## Lattice thermal conductivity at 300 K, density and Poisson's ratio calculated for crystals of two elements

For 9 crystals of two elements, the lattice thermal conductivity at 300 K, density and Poisson's ratio were calculated with PET-OMAD-S, using UPET 0.3.1. The results are given in the table below.

```
crystal             lattice thermal conductivity at 300 K (W/(m K))  density (g/cm³)  Poisson's ratio
SiSe2 (I-42d)                                                     3             4.06            0.209
SiO2 (P3_221)                                                     5             2.58            0.074
CdTe (zinc blende)                                                7             5.82            0.350
CdSe (zinc blende)                                                9             5.65            0.369
GeO2 (I-42d)                                                     14             3.59            0.197
CaSe (rock salt)                                                 15             3.91            0.224
InP (P4_2/mnm)                                                   21             4.51            0.342
Si9Ge (I-4)                                                      38             2.67            0.257
Si9C (I-4)                                                       58             2.51            0.242
```

- In most cases, a higher density goes together with a higher Poisson's ratio.
- One exception: SiSe2 has a higher density than Si9Ge (4.06 g/cm³ against 2.67 g/cm³), while the Poisson's ratio of SiSe2 is lower (0.209 against 0.257).
- Of the crystals in the table, CdSe has the highest Poisson's ratio, at 0.369, and SiO2 has the lowest, at 0.074.